The formation energy and band gap given here for 13 crystals of three elements were obtained by calculation, using PBE+D3(BJ) as implemented in CP2K. The column with the mean atomic mass is derived from the formula of each crystal rather than calculated.

| crystal | structure | mean atomic mass (u) | formation energy (eV/atom) | band gap (eV) |
|---|---|---|---|---|
| GePb2C | P-4m2 | 124.76 | 1.0572 | 0.0 |
| GeSn5N8 | Pm | 55.59 | 0.2972 | 0.2 |
| In2AgSn2 | I4mm | 114.99 | 0.0180 | 0.0 |
| In2AsP | Pmn2_1 | 83.88 | −0.1985 | 0.0 |
| NaGaS2 | P-6m2 | 39.21 | −0.2807 | 0.0 |
| AlIn3N4 | P3m1 | 53.43 | −0.2872 | 0.2 |
| Sn5Se2S8 | P3m1 | 67.20 | −0.4530 | 0.7 |
| Li2HN | R3m | 7.22 | −0.5227 | 2.9 |
| GaInS2 | R3m | 62.17 | −0.6771 | 0.9 |
| LiAlSe2 | R3m | 47.97 | −0.9582 | 0.8 |
| Al5InN6 | Cm | 27.81 | −1.2192 | 2.7 |
| KLiBr2 | P4/mmm | 51.46 | −1.7068 | 3.1 |
| AlBiO3 | R3c | 56.79 | −2.1485 | 2.6 |

The 3 crystals that contain lithium have a mean band gap of 2.3 eV, and the others one of 0.7 eV. Looking at the formation energy and the band gap side by side, one tends to fall as the other rises. GeSn5N8 and NaGaS2 go against this tendency. The formation energy of GeSn5N8 (0.2972 eV/atom) is higher than that of NaGaS2 (−0.2807 eV/atom), yet its band gap (0.2 eV) is larger than the band gap of NaGaS2 (0.0 eV).